# Table of effective electron mass and minimum direct gap: sheets that contain selenium

This table collects 6 sheets that contain selenium. Their effective electron mass and minimum direct gap were calculated with PySCF 2.15.1 at the LDA level. Before these calculations, the crystal structures had been relaxed with r2SCAN+D3(BJ).

```
crystal           form  electron mass (mₑ)  minimum direct gap (eV)
Sb2Te2Se      2 layers                0.10                    0.421
Sb4Se3S3      2 layers                0.23                    0.904
WTeSe     single layer                0.30                    1.396
WMoSe4    single layer                0.41                    1.509
WSeS          4 layers                0.54                    1.713
W2SeS3    single layer                0.26                    1.837
```

As a rule of thumb for this set, the larger the minimum direct gap, the larger the effective electron mass, with some exceptions. One exception is W2SeS3. Its minimum direct gap is larger than that of WMoSe4 (1.837 eV against 1.509 eV), yet its effective electron mass is smaller (0.26 mₑ against 0.41 mₑ).